This table reports the band gaps of 14 crystals that contain tungsten, calculated with PBE0@PBE using GPAW 26.7.0. Structural relaxation had been carried out separately with rev-vdW-DF2, prior to the calculations reported here. No calculation is involved in the mean atomic mass, which follows from the composition given by the formula.

| crystal | structure | mean atomic mass (u) | band gap (eV) |
|---|---|---|---|
| WMo2O6 | P3m1 | 52.41 | 1.88 |
| HgWSO6 | P-42_1m | 56.94 | 3.85 |
| WCl2O2 | Pmc2_1 | 57.35 | 3.93 |
| WMo2S6 | P3m1 | 63.12 | 2.10 |
| WMo2Se6 | P3m1 | 94.40 | 2.03 |
| WSeS | P-3m1 | 98.29 | 1.95 |
| W4Se7S | P3m1 | 110.02 | 1.93 |
| WSe2 | P6_3/mmc | 113.93 | 2.05 |
| W2TeSe3 | P3m1 | 122.03 | 1.91 |
| WMoTe3Se | P3m1 | 123.59 | 1.68 |
| WMo3Te8 | P-6m2 | 124.37 | 1.73 |
| WMo2Te6 | P3m1 | 126.82 | 1.84 |
| WMoTe4 | C2/m | 131.70 | 1.76 |
| WMoTe4 | Cc | 131.70 | 1.86 |

Of all entries, WMoTe3Se has the smallest band gap at 1.68 eV, whereas WCl2O2 reaches 3.93 eV, the largest band gap listed. In most cases, a higher mean atomic mass goes together with a smaller band gap. An exception is WSe2: its mean atomic mass (113.93 u) is higher than that of WMo2O6 (52.41 u), yet its band gap, 2.05 eV, is larger than that of WMo2O6 (1.88 eV). WMoTe4 (Cc) and WMoTe3Se provide a further exception: with 131.70 u, the mean atomic mass of WMoTe4 (Cc) is higher than the 123.59 u of WMoTe3Se, while the band gap of WMoTe4 (Cc), at 1.86 eV, is larger than that of WMoTe3Se (1.68 eV). The 3 crystals that contain oxygen have a mean band gap of 3.22 eV, compared with 1.89 eV for the rest. The series WMo2O6 1.88 eV, WMo2S6 2.10 eV, WMo2Se6 2.03 eV, WMo2Te6 1.84 eV shows no consistent rise or fall of the band gap as one element is exchanged for those below it in its group.